Band gaps computed for crystals that contain gallium

Table 1 gives calculated values of band gaps for 9 crystals that contain gallium. The calculations used PBE0+D3(BJ)-ATM and were run in the unnamed code. Before these calculations, all structures had been relaxed with PBEsol. The mean atomic mass is included for reference. It is obtained from the formula rather than computed.

| crystal | structure | mean atomic mass (u) | band gap (eV) |
|---|---|---|---|
| ScAlGa2O6 | P1 | 30.74 | 5.63 |
| ScGa2InO6 | Cm | 39.52 | 4.83 |
| ScAlGa4In2O12 | P1 | 38.62 | 4.62 |
| AlGa2InO6 | Cm | 37.72 | 4.30 |
| Sc5GaN6 | C2/m | 31.55 | 2.04 |
| Sc3GaN4 | P4/mmm | 32.58 | 1.94 |
| Ga4SbP3 | Cm | 61.70 | 1.77 |
| V2AlGaSe8 | C2 | 69.20 | 1.59 |
| Ga4In8Sb10PN | P3m1 | 102.50 | 0.00 |

ScAlGa2O6 shows the largest band gap in the table, with 5.63 eV. Ga4In8Sb10PN lies at the other end, with 0.00 eV. Where the mean atomic mass is higher, the band gap is usually smaller.

One exception concerns ScGa2InO6 and Sc5GaN6. Of the two, ScGa2InO6 has the higher mean atomic mass, at 39.52 u compared with 31.55 u. Its band gap of 4.83 eV is nevertheless larger than the 2.04 eV found for Sc5GaN6. Averaged over the 4 crystals that contain oxygen, the band gap is 4.84 eV. For the rest of the table the mean is 1.47 eV.